# Table of band gaps for crystals that contain selenium

This table gives the band gaps for 18 crystals that contain selenium. The values come from calculations with PBEsol+D3(BJ), done in VASP. All structures had first been relaxed with PBEsol. The mean atomic mass follows directly from the formula. No calculation is needed for it.

\begin{tabular}{lrr}
\hline
crystal & band gap (eV) & mean atomic mass (u) \\
\hline
InAu3Se2 (Pmma) & 0.00 & 143.95 \\
YbTlSeS (R3m) & 0.00 & 122.12 \\
Te5Se (P1) & 0.00 & 119.50 \\
CdPbSe2 (R3m) & 1.00 & 119.39 \\
RbYb2TlSe2S2 (R3m) & 0.00 & 107.25 \\
CdSe (wurtzite) & 0.54 & 95.69 \\
RbYbSeS (R3m) & 0.00 & 92.39 \\
TeSe5 (P1) & 0.22 & 87.08 \\
Au2SeC2SN2 (Pm) & 1.72 & 69.63 \\
Zn5TeSeS3 (P1) & 1.59 & 62.97 \\
BaSeS3 (P2\_1/m) & 0.84 & 62.50 \\
MgCdSeS (Pmm2) & 1.59 & 61.94 \\
LiGaSe2 (R3m) & 0.00 & 58.65 \\
LiGaSe2 (Ima2) & 0.23 & 58.65 \\
Zn5Se2S3 (C2) & 1.71 & 58.10 \\
NaLiCu2Se2 (Immm) & 0.81 & 52.49 \\
Na2Li2TeSe (R3m) & 2.07 & 44.41 \\
Li2SeC2SN2 (Pm) & 4.03 & 22.12 \\
\hline
\end{tabular}

As a tendency, the band gap is smaller in crystals whose mean atomic mass is higher. This does not hold for every pair. The tendency fails for CdPbSe2 and LiGaSe2 (R3m). Of the two, CdPbSe2 has the higher mean atomic mass, with 119.39 u against 58.65 u. But the band gap of CdPbSe2 is larger: 1.00 eV against 0.00 eV. The band gap averages 0.00 eV over the 3 crystals that contain ytterbium. Over the rest it averages 1.09 eV. LiGaSe2 (R3m) and Zn5Se2S3 are close in mean atomic mass (58.65 u, 58.10 u). They differ clearly in band gap (0.00 eV, 1.71 eV).